Here are density of states near the Fermi level and degree of spin polarisation near the Fermi level for 11 crystals that contain cobalt. Every value was calculated with PBE, using FLEUR.

| crystal | structure | DOS within 0.2 eV of the Fermi level (states/eV per atom) | degree of spin polarisation (%) |
|---|---|---|---|
| Fe5Co2Ni2Pd | P4/mmm | 1.145 | 73.7 |
| CoNiCu | P3m1 | 1.108 | 68.5 |
| TiAlCoMo | F-43m | 1.086 | 10.2 |
| InCo2Ni | I4/mmm | 1.357 | 74.1 |
| AlCoAg | R3m | 0.668 | 44.6 |
| Co3Pd | R-3m | 1.151 | 71.2 |
| GdCo5 | P6/mmm | 1.640 | 78.2 |
| Co3InN | Pm-3m | 0.571 | 38.8 |
| CoNi2Sn | F-43m | 1.454 | 60.0 |
| CoPt | CsCl type | 1.643 | 86.7 |
| Co3Pd2 | I4/mmm | 1.136 | 69.6 |

The highest degree of spin polarisation near the Fermi level in the table belongs to CoPt at 86.7 %, and the lowest to TiAlCoMo at 10.2 %. By and large, the degree of spin polarisation near the Fermi level is higher for crystals whose density of states near the Fermi level is higher. Not every crystal follows the trend. For CoNi2Sn the density of states near the Fermi level is 1.454 states/eV per atom, higher than the 1.145 states/eV per atom of Fe5Co2Ni2Pd, and still its degree of spin polarisation near the Fermi level (60.0 %) is lower than that of Fe5Co2Ni2Pd (73.7 %).